The table lists Debye temperature, bulk modulus, mean nearest-neighbour distance and Young's modulus for 14 crystals that contain hafnium, all calculated with PET-OMat-S in UPET.

```
crystal              elastic Debye temperature (K)  bulk modulus (GPa)  mean nearest-neighbour distance (Å)  Young's modulus (GPa)
HfCuSn (P6_3/mmc)                            276.9                 110                                 2.75                 135.69
HfZnO3 (R-3)                                 280.0                 153                                 2.05                  82.47
HfTiS4 (Pc)                                  349.4                  95                                 2.45                 106.68
HfTiC (R3m)                                  361.7                 135                                 2.18                 164.79
ZrHfMo2Si2 (Pmc2_1)                          458.1                 177                                 2.60                 268.44
HfTiNb2Si4 (Pm)                              513.2                 167                                 2.52                 260.37
ZrHf2CN2 (I4mm)                              535.3                 241                                 2.28                 382.55
Hf2TaC3 (P-3m1)                              538.0                 255                                 2.28                 447.62
ZrHf2TiN4 (Cm)                               542.4                 245                                 2.22                 346.14
HfVN2 (P4/mmm)                               547.0                 239                                 2.18                 336.76
Zr5Hf2N7 (C2/m)                              551.3                 240                                 2.26                 331.89
Zr3Hf2C5 (R-3m)                              597.3                 225                                 2.34                 390.61
HfNb3N4 (C2/m)                               605.9                 303                                 2.22                 406.85
HfTiCN (P4/mmm)                              632.7                 243                                 2.20                 422.36
```

The bulk modulus ranged from 95 GPa for HfTiS4 to 303 GPa for HfNb3N4. A tendency showed between Young's modulus and bulk modulus: the two mostly rose together. The comparison of HfCuSn with HfZnO3 ran the other way. With 135.69 GPa against 82.47 GPa, HfCuSn had the higher Young's modulus, yet its bulk modulus of 110 GPa was lower than the 153 GPa of HfZnO3. These results say nothing about whether each crystal can be made. Some of them exist only on paper.